Table of band gaps: crystals that contain gallium

For 18 crystals that contain gallium, the band gaps were calculated with revPBE+D3(BJ), using CP2K. The values are collected below. These values rest on structures relaxed earlier with PBE. The mean atomic mass is not a calculated result. It follows directly from the formula.

\begin{tabular}{lrr}
\hline
crystal & mean atomic mass (u) & band gap (eV) \\
\hline
GaInSb2 (P-4m2) & 107.02 & 0.00 \\
GaIn4Sb3As2 (R3m) & 104.41 & 0.00 \\
GaInSbAs (Pm) & 95.31 & 0.00 \\
Ga2In3As3P2 (R3m) & 77.06 & 0.00 \\
GaSe (NiAs type) & 74.35 & 0.00 \\
Ga2In3As3N2 (R3m) & 73.67 & 0.00 \\
AlGaIn3P5 (Cm) & 59.60 & 1.04 \\
Ga5As2P3 (R3m) & 59.14 & 0.86 \\
Ga3InP4 (Cm) & 55.99 & 0.95 \\
AlGaIn3N5 (Cm) & 51.12 & 0.40 \\
Ga3InO6 (Cm) & 42.00 & 1.37 \\
Al2Ga (C2/m) & 41.23 & 0.00 \\
AlGa5N6 (Cm) & 38.30 & 2.11 \\
AlGa2InO6 (Cm) & 37.72 & 2.15 \\
Al2GaCl9 (P-3m1) & 36.89 & 0.00 \\
Al3GaO6 (R32) & 24.67 & 4.52 \\
Al3GaO6 (R-3) & 24.67 & 4.59 \\
Al2GaF9 (P-3m1) & 24.56 & 5.96 \\
\hline
\end{tabular}

Crystals with a larger band gap mostly have a lower mean atomic mass, though not in every case. Compare AlGaIn3P5 and Al2GaCl9: the band gap is 1.04 eV for AlGaIn3P5 and 0.00 eV for Al2GaCl9, while the mean atomic mass is 59.60 u and 36.89 u. So here the larger band gap goes with the higher mean atomic mass.